Crystals that contain indium: mean nearest-neighbour distance and minimum optical phonon frequency

Here we look at 8 crystals that contain indium. For each one, the table gives the mean nearest-neighbour distance and minimum optical phonon frequency, calculated with vdW-DF3-opt2 using Quantum ESPRESSO.

<table>
<tr><th>crystal</th><th>mean nearest-neighbour distance (Å)</th><th>min. optical phonon at Γ (cm⁻¹)</th></tr>
<tr><td>Sc3InO (Pm-3m)</td><td>2.3860</td><td>151.70</td></tr>
<tr><td>InNiSb (half-Heusler)</td><td>2.7033</td><td>137.10</td></tr>
<tr><td>InNi2Cu (P4/mmm)</td><td>2.6091</td><td>120.02</td></tr>
<tr><td>InAg3 (Cu3Au type)</td><td>2.9594</td><td>90.80</td></tr>
<tr><td>LiInSeS (I2_12_12_1)</td><td>2.4680</td><td>70.26</td></tr>
<tr><td>InSe (P-6m2)</td><td>2.6674</td><td>18.77</td></tr>
<tr><td>GaInSe3 (P6_3/mmc)</td><td>2.5970</td><td>-122.46</td></tr>
<tr><td>GaInS3 (P6_3/mmc)</td><td>2.4635</td><td>-137.85</td></tr>
</table>

In this table, the minimum optical phonon frequency and the mean nearest-neighbour distance do not seem to be related in any clear way. Of all the crystals in the table, InAg3 has the largest mean nearest-neighbour distance, at 2.9594 Å, and Sc3InO has the smallest mean nearest-neighbour distance, at 2.3860 Å.

When you read the table, look out for negative numbers. They stand for imaginary frequencies, and an imaginary frequency means the structure is not stable as it is.